**Crystals that contain hafnium: effective hole mass, effective electron mass and band gap**

For 6 crystals that contain hafnium, effective hole mass, effective electron mass and band gap were calculated with PW91, using VASP. The results are collected below. The calculations start from structures that had already been relaxed with PBE. Mean atomic masses are taken from the formulas, not from the calculations.

| crystal | mean atomic mass (u) | hole mass (mₑ) | electron mass (mₑ) | band gap (eV) |
|---|---|---|---|---|
| HfO2 (P2_1/c) | 70.2 | 2.5 | 1.47 | 3.989 |
| HfSiO4 (P2_1/c) | 45.1 | 2.2 | 1.43 | 3.058 |
| Hf2SiSnO8 (P-1) | 52.6 | 2.1 | 0.46 | 2.807 |
| Hf2SiSnO8 (Pc) | 52.6 | 2.1 | 0.46 | 2.822 |
| HfSnO4 (P2_1/c) | 60.2 | 1.8 | 0.37 | 2.418 |
| HfSiO4 (Cmmm) | 45.1 | 1.7 | 0.52 | 1.773 |

For most crystals, the larger the effective hole mass, the larger the band gap. At 3.989 eV, the band gap of HfO2 is the largest in the table. At 1.773 eV, that of HfSiO4 (Cmmm) is the smallest.